Single layers: ionisation energy, electron affinity and band gap

The following table collects calculated values of the ionisation energy, electron affinity and band gap for 7 single layers. Each value was obtained with LDA, as implemented in GPAW. Before these calculations, all structures were relaxed with PBE.

| crystal | ionisation energy (eV) | electron affinity (eV) | band gap (eV) |
|---|---|---|---|
| ZrSeS | 6.06 | 5.584 | 0.5 |
| ZrTiPtS6 | 6.32 | 5.527 | 0.8 |
| WMoO4 | 7.03 | 6.006 | 1.0 |
| CrCl3 | 6.70 | 5.239 | 1.5 |
| ZnCdCl4 | 8.11 | 4.206 | 3.9 |
| SiGeSn2Se2S6 | 6.46 | 6.005 | 0.5 |
| CrBr3 | 6.36 | 5.076 | 1.3 |

The table shows a tendency for the band gap to decrease as the electron affinity increases. WMoO4 and ZrSeS run against this tendency. WMoO4 has the larger electron affinity (6.006 eV against 5.584 eV), yet its band gap is larger (1.0 eV against 0.5 eV). Averaged over the 3 crystals that contain sulfur, the band gap is 0.6 eV. The remaining crystals average 1.9 eV.